### Computed net spin moments per atom of crystals that contain fluorine

For 10 crystals that contain fluorine, the table gives the net spin moments per atom. The values come from calculations with r2SCAN, carried out in VASP. The calculations start from structures relaxed with another method, PBE+U. The mean atomic mass in the table comes from the chemical formula, not from the calculations.

```
crystal      structure  net moment per atom (μB)  mean atomic mass (u)
NiHgF4          P2_1/c                     0.000                  55.9
Cs3MgCo2F9    P6_3/mmc                     0.400                  47.5
Rb4SrMn3F12       R-3m                     0.250                  41.1
Rb2KNiF6           P-1                     0.300                  38.3
RbZrFeF7          Cmcm                     0.400                  36.6
Fe3PdF8             P1                     0.000                  35.5
CrSbF7          P2_1/m                     0.000                  34.1
MnAlAgF6        P4_2nm                     0.555                  33.8
VAl2O4F           P3_2                     0.250                  23.5
Na2VF6        P4_2/mnm                     0.111                  23.4
```

CrSbF7 and MnAlAgF6 have nearly the same mean atomic mass, 34.1 u and 33.8 u. Their net spin moments per atom differ clearly, at 0.000 μB and 0.555 μB. Sorting the crystals by mean atomic mass leaves their net spin moments per atom without a recognizable pattern.